Maximum gap near the Fermi level and maximum atomic spin moment for point defects in crystals that contain tin

We calculated maximum gap near the Fermi level and maximum atomic spin moment for 7 point defects in crystals that contain tin. The method was rVV10. The program was the unnamed code. The results are listed below.

| crystal | crystal structure | defect | max. gap near the Fermi level (eV) | max. spin moment of an atom (μB) |
|---|---|---|---|---|
| SnC | P6_3mc | 25% V, +0.8% biaxial strain in the (0001) plane | 0.389 | 0.79 |
| SnS2 | CdI2 type | Li-doped, cell of 27 atoms | 0.425 | 0.11 |
| SnPb3O4 | I4mm | Cu-doped, cell of 32 atoms | 0.735 | 0.54 |
| SnO | Pmn2_1 | H interstitial, +2.4% biaxial strain in the (010) plane, cell of 33 atoms | 0.913 | 0.06 |
| SnPS3 | Pc | 25% Al | 0.974 | 0.25 |
| GeSnO4 | P-3m1 | Ge vacancy, cell of 23 atoms | 0.990 | 0.46 |
| Ga2SnI6 | R3 | In-doped, cell of 36 atoms | 1.209 | 0.26 |

The maximum gap near the Fermi level does not follow the maximum atomic spin moment in any clear way here.